**Calculated band gap, bulk modulus and lattice parameter a for a set of crystals of space group P-43m that contain germanium**

Using HSE06 within the unnamed code, we calculated the band gap, bulk modulus and lattice parameter a of 6 crystals of space group P-43m that contain germanium. The results are collected in the table. The mean atomic mass listed in the table is derived from the composition rather than from the calculations. Whether all of these crystals can actually be made is not determined by calculations of this type, and some exist only in theory.

```
crystal,band gap (eV),bulk modulus (GPa),a (Å),mean atomic mass (u)
Ti4NiPt3Ge4,1.1,170.5,5.85,94
ZrTi3Ni4Ge4,0.8,160.0,5.67,63
Zr3TiNi4Ge4,0.8,154.1,5.79,71
Ti4Ni3PtGe4,0.5,165.7,5.69,71
Pt4Si3Ge5,0.0,147.6,5.91,102
Pt4Si5Ge3,0.0,154.0,5.85,95
```

Of all entries, Pt4Si3Ge5 shows the largest lattice parameter a, 5.91 Å, whereas the lattice parameter a of ZrTi3Ni4Ge4, 5.67 Å, is the smallest. A larger lattice parameter a is, for the most part, accompanied by a higher mean atomic mass.